# Results for crystals of two elements: volume per atom and density

Collected below are the volume per atom and density of 11 crystals of two elements, obtained from PBEsol calculations carried out with Quantum ESPRESSO 7.5. Strictly speaking, the mean atomic mass is not an outcome of the calculations but a consequence of the composition given by the formula.

```
crystal  structure  volume per atom (Å³)  density (g/cm³)  mean atomic mass (u)
SnSe     rock salt                  26.2              6.3                 98.84
LaPd5       P6/mmm                  18.0             10.3                111.83
HfC        WC type                  13.0             12.2                 95.25
HfS        WC type                  16.6             10.5                105.28
FePd          R-3m                  13.3             10.1                 81.13
Sc2N      I4_1/amd                  15.5              3.7                 34.64
BaSe2         C2/c                  32.0              5.1                 98.42
PtIr     CsCl type                  14.8             21.7                193.65
ZrGa       WC type                  19.2              7.0                 80.47
ZrS        WC type                  17.3              5.9                 61.64
Si4Ge           C2                  20.5              3.0                 36.99
```

At the upper end of the density values stands PtIr with 21.7 g/cm³. The lower end is held by Si4Ge, with 3.0 g/cm³. Where the density is higher, the mean atomic mass is usually higher too. Counter to this trend, the density of ZrGa (7.0 g/cm³) is higher than that of BaSe2 (5.1 g/cm³), and yet the mean atomic mass of ZrGa (80.47 u) is lower than that of BaSe2 (98.42 u). Although the atoms of BaSe2 are heavier on average than those of ZrGa, BaSe2 has the lower density. Each atom takes up more room, 32.0 Å³ against 19.2 Å³. Density being mean atomic mass divided by volume per atom, this difference in volume decides the matter.